The table below covers 9 crystals that contain antimony. The density and volume per atom in it were calculated with PBE, using VASP.

\begin{tabular}{lrrr}
\hline
crystal & structure & density (g/cm³) & volume per atom (Å³) \\
\hline
InSbS2O2 & Cmmm & 5.09 & 18.1 \\
Al2Ga2Sb3As & Cm & 4.63 & 28.4 \\
Ba2BiSbS6 & C2/m & 4.80 & 27.6 \\
Tl6SbAsO6 & Cm & 7.75 & 23.3 \\
GaInSbAs & Pm & 5.29 & 29.9 \\
In3SbP2 & Cc & 4.97 & 29.4 \\
Ga3Sb2P & Imm2 & 5.02 & 26.7 \\
B6SbN5 & Cm & 4.34 & 8.2 \\
Ga2In2SbN3 & Pm & 6.41 & 17.3 \\
\hline
\end{tabular}

For density, the two ends are Tl6SbAsO6 at 7.75 g/cm³ and B6SbN5 at 4.34 g/cm³. For density and volume per atom, there's no clear pattern across the table. Taking the mean atomic mass in u and dividing it by the volume per atom in Å³ gives the density, once we multiply by 1.6605 to express it in g/cm³. Calculations of this kind do not show whether all of these crystals can be made, and some of them exist only on paper.